Listed below are the basal-plane Drude plasma energy and entropy at 298 K of 6 crystals of three elements, as calculated with PBEsol in Quantum ESPRESSO 7.5. The mean atomic mass in the table is not a calculated result. It follows directly from the formula.

\begin{tabular}{lrrrr}
\hline
crystal & structure & basal-plane Drude plasma energy (eV) & entropy at 298 K (J/(K·mol of atoms)) & mean atomic mass (u) \\
\hline
BaRh2P2 & I4/mmm & 4.4 & 31.57 & 81 \\
Zr2CN & P4/mmm & 6.0 & 17.33 & 52 \\
Al2RhIr & P4/mmm & 4.6 & 26.14 & 87 \\
HfNbC2 & P4/mmm & 5.9 & 18.33 & 74 \\
CoNiSi4 & P4/mmm & 5.8 & 19.56 & 38 \\
WSiGe & I4mm & 2.6 & 26.22 & 95 \\
\hline
\end{tabular}

The entropy at 298 K is highest for BaRh2P2 (31.57 J/(K·mol of atoms)) and lowest for Zr2CN (17.33 J/(K·mol of atoms)). In most cases, the crystal with the higher entropy at 298 K has the lower basal-plane Drude plasma energy. BaRh2P2 and WSiGe go against this tendency. With an entropy at 298 K of 31.57 J/(K·mol of atoms), BaRh2P2 is above WSiGe (26.22 J/(K·mol of atoms)), while the basal-plane Drude plasma energy of BaRh2P2, 4.4 eV, is higher than that of WSiGe, 2.6 eV. The entropy at 298 K is almost equal for Al2RhIr (26.14 J/(K·mol of atoms)) and WSiGe (26.22 J/(K·mol of atoms)). Their basal-plane Drude plasma energy differs clearly, with 4.6 eV against 2.6 eV.